### Lattice parameter a and bulk modulus computed for a set of crystals with the fluorite structure

For 10 crystals with the fluorite structure, the lattice parameter a and bulk modulus were calculated with PET-OMAD-S using UPET, and the results are given below.

```
crystal	a (Å)	bulk modulus (GPa)
PbCl2	6.925	42.65
AuSn2	6.678	64.91
PtSn2	6.449	92.68
BaF2	6.157	63.43
TiAl2	6.149	67.73
SrF2	5.757	74.01
CaF2	5.419	82.74
ZrO2	5.061	244.88
HfO2	5.026	271.72
LuH2	4.970	108.99
```

A higher bulk modulus generally went together with a smaller lattice parameter a. PtSn2 and TiAl2 did not follow this tendency. PtSn2 had the higher bulk modulus of the two (92.68 GPa against 67.73 GPa), but its lattice parameter a of 6.449 Å was larger than the 6.149 Å of TiAl2.